## Data set: surface energy, electron affinity, band gap and mean nearest-neighbour distance of films with (110) faces

Included here are 10 films with (110) faces, each with its surface energy, electron affinity, band gap and mean nearest-neighbour distance. The calculations were carried out in CP2K at the LDA level.

| crystal | crystal structure | film | surface energy (J/m²) | electron affinity (eV) | band gap (eV) | mean nearest-neighbour distance (Å) |
|---|---|---|---|---|---|---|
| BP(110) | zinc blende | 19.2 Å | 2.41 | 5.35 | 0.3 | 1.9274 |
| ZnO(110) | zinc blende | 8.0 Å | 1.24 | 5.01 | 1.2 | 1.9013 |
| InN(110) | zinc blende | 7.1 Å | 1.61 | 4.99 | 0.6 | 2.0945 |
| BAs(110) | zinc blende | 22.0 Å | 1.90 | 4.92 | 0.3 | 2.0336 |
| ScAsO4(110) | I4_1/amd | 7.1 Å | 1.08 | 4.72 | 3.3 | 1.7636 |
| TiO2(110) | I4_1/amd | 6.7 Å | 1.67 | 4.59 | 2.2 | 1.8297 |
| GaP(110) | zinc blende | 7.8 Å | 1.00 | 4.38 | 1.1 | 2.3158 |
| CdSe(110) | zinc blende | 4.3 Å | 0.38 | 3.90 | 1.9 | 2.5504 |
| MgO(110) | zinc blende | 8.0 Å | 1.67 | 2.93 | 2.5 | 1.9196 |
| CaCl2(110) | fluorite | 9.4 Å | 0.41 | 2.04 | 4.4 | 2.7230 |

In most cases, the entries with a larger electron affinity are those with a smaller band gap. ScAsO4(110) and CdSe(110) go against this tendency. The electron affinity of ScAsO4(110) is larger (4.72 eV compared with 3.90 eV), but its band gap, at 3.3 eV, is larger than the 1.9 eV of CdSe(110). ZnO(110) and BAs(110) also run against the trend. At 5.01 eV, the electron affinity of ZnO(110) is larger than that of BAs(110), which is 4.92 eV. Even so, ZnO(110) has the larger band gap: 1.2 eV, compared with 0.3 eV for BAs(110).